Band gap and formation energy in crystals of 5 elements

The band gap and formation energy of 20 crystals of 5 elements follow. They were calculated with VASP 6.6.1, using PBEsol.

```json
[
  {"crystal": "SrMgMoPbO6", "structure": "I-4", "band gap (eV)": 2.071, "formation energy (eV/atom)": -2.34},
  {"crystal": "AlGa4InAs2P4", "structure": "Cm", "band gap (eV)": 1.193, "formation energy (eV/atom)": -0.35},
  {"crystal": "Cs4NaLiGa2Cl12", "structure": "R3m", "band gap (eV)": 3.219, "formation energy (eV/atom)": -1.70},
  {"crystal": "AlGaIn2BSb5", "structure": "C2", "band gap (eV)": 0.000, "formation energy (eV/atom)": 0.09},
  {"crystal": "Li2Ta2SiGeO10", "structure": "C2", "band gap (eV)": 3.796, "formation energy (eV/atom)": -2.61},
  {"crystal": "CoNiPd2Si2Ge2", "structure": "Pm", "band gap (eV)": 0.000, "formation energy (eV/atom)": -0.46},
  {"crystal": "Na2LiLu3Rh3Sb3", "structure": "Imm2", "band gap (eV)": 0.212, "formation energy (eV/atom)": -0.64},
  {"crystal": "Ta2Nb2V2C5N", "structure": "Pm", "band gap (eV)": 0.000, "formation energy (eV/atom)": -0.24},
  {"crystal": "Zn3CuSiSn3P8", "structure": "C2", "band gap (eV)": 0.000, "formation energy (eV/atom)": -0.16},
  {"crystal": "CsKScAgCl6", "structure": "P4/nmm", "band gap (eV)": 3.107, "formation energy (eV/atom)": -1.81},
  {"crystal": "Ge2SnPbBi4Te10", "structure": "P1", "band gap (eV)": 0.160, "formation energy (eV/atom)": -0.16},
  {"crystal": "Ti2TaNbAl8Ni4", "structure": "Fmm2", "band gap (eV)": 0.000, "formation energy (eV/atom)": -0.31},
  {"crystal": "KLaHfTiO6", "structure": "Pm", "band gap (eV)": 2.289, "formation energy (eV/atom)": -3.29},
  {"crystal": "Ta3NbV2AsP5", "structure": "Cm", "band gap (eV)": 0.000, "formation energy (eV/atom)": -0.91},
  {"crystal": "HfSiGe2N4O2", "structure": "P1", "band gap (eV)": 3.062, "formation energy (eV/atom)": -1.27},
  {"crystal": "ZrHfTi4V2Si8", "structure": "Cmmm", "band gap (eV)": 0.000, "formation energy (eV/atom)": -0.52},
  {"crystal": "Co2NiPtSi2Ge2", "structure": "I4mm", "band gap (eV)": 0.000, "formation energy (eV/atom)": -0.36},
  {"crystal": "CdHgPbTe2Se", "structure": "Cm", "band gap (eV)": 0.589, "formation energy (eV/atom)": -0.28},
  {"crystal": "Na2InH4IO4", "structure": "P4/nmm", "band gap (eV)": 3.116, "formation energy (eV/atom)": -1.33},
  {"crystal": "Al3Ga6In2SbP12", "structure": "C2", "band gap (eV)": 0.000, "formation energy (eV/atom)": -0.29}
]
```

In most cases a higher formation energy goes with a smaller band gap. This is a tendency, not a law. Not every pair fits. For CdHgPbTe2Se the formation energy is -0.28 eV/atom and the band gap is 0.589 eV. For Ta3NbV2AsP5 they are -0.91 eV/atom and 0.000 eV. The band gap of CdHgPbTe2Se is larger, although its formation energy is higher. PBEsol usually gives band gaps below the measured ones.